### Films with (11-20) faces and their calculated electron affinity, minimum direct gap and ionisation energy

The table lists the electron affinity, minimum direct gap and ionisation energy of 7 films with (11-20) faces, calculated with r2SCAN+D3(BJ) in the unnamed plane-wave code. Geometries were taken from a prior relaxation with PBE.

```
crystal             crystal structure    film  electron affinity (eV)  minimum direct gap (eV)  ionisation energy (eV)
Zn2Cd2Te3Se(11-20)                R3m  11.1 Å                   3.908                    1.673                   5.581
Zn3CdO4(11-20)                   P3m1   8.4 Å                   4.747                    1.303                   6.050
ZnHg4S5(11-20)                    R3m   8.3 Å                   4.769                    1.180                   5.950
In4CdAs4S(11-20)                  R3m   8.7 Å                   4.125                    1.168                   5.293
Ga4SbAsP2(11-20)                  R3m  10.2 Å                   4.145                    1.084                   5.063
AlGaIn2N4(11-20)                 P3m1   5.1 Å                   4.484                    0.876                   5.360
GaInAsN(11-20)                    R3m   5.6 Å                   4.599                    0.756                   4.897
```

The minimum direct gap of Zn2Cd2Te3Se(11-20), 1.673 eV, is the largest minimum direct gap in the set. At the other end lies GaInAsN(11-20), with 0.756 eV. A larger minimum direct gap generally goes with a higher ionisation energy in this set. Comparing Zn2Cd2Te3Se(11-20) with Zn3CdO4(11-20) gives a counterexample. The minimum direct gap of Zn2Cd2Te3Se(11-20) (1.673 eV) exceeds that of Zn3CdO4(11-20) (1.303 eV), while the ionisation energy of Zn2Cd2Te3Se(11-20) (5.581 eV) is lower than that of Zn3CdO4(11-20) (6.050 eV). Averaged over the 3 crystals that contain gallium, the minimum direct gap is 0.905 eV. For the remaining crystals, the mean is 1.331 eV.